### Comparing electron affinity, layer spacing, ionisation energy and mean nearest-neighbour distance across sheets that contain sulfur

This table covers 8 sheets that contain sulfur. For each one it gives the electron affinity, layer spacing, ionisation energy and mean nearest-neighbour distance. We calculated these with PBE+D3(BJ), using VASP.

| crystal | form | electron affinity (eV) | layer spacing (Å) | ionisation energy (eV) | mean nearest-neighbour distance (Å) |
|---|---|---|---|---|---|
| WS2 | turned 180°, S over a hollow | 3.8 | 6.145 | 5.26 | 2.409 |
| GaInSeS | 4 layers | 4.7 | 8.040 | 5.58 | 2.509 |
| GaS | 4 layers | 3.9 | 7.724 | 5.71 | 2.341 |
| ZrHf2Se2S4 | 2 layers | 5.2 | 5.897 | 5.91 | 2.566 |
| InS | turned 180°, S over In | 4.7 | 8.108 | 6.12 | 2.534 |
| Hf3TiS8 | 2 layers | 5.6 | 5.721 | 6.16 | 2.481 |
| ZrS2 | 3 layers | 5.4 | 5.732 | 6.36 | 2.559 |
| In2S3 | 3 layers | 6.0 | 8.963 | 6.66 | 2.582 |

The electron affinity and the ionisation energy tend to rise together. A crystal with a larger electron affinity usually has a higher ionisation energy too. An exception is GaInSeS. Its electron affinity is larger than that of GaS, at 4.7 eV against 3.9 eV. Its ionisation energy is lower, though, at 5.58 eV against 5.71 eV.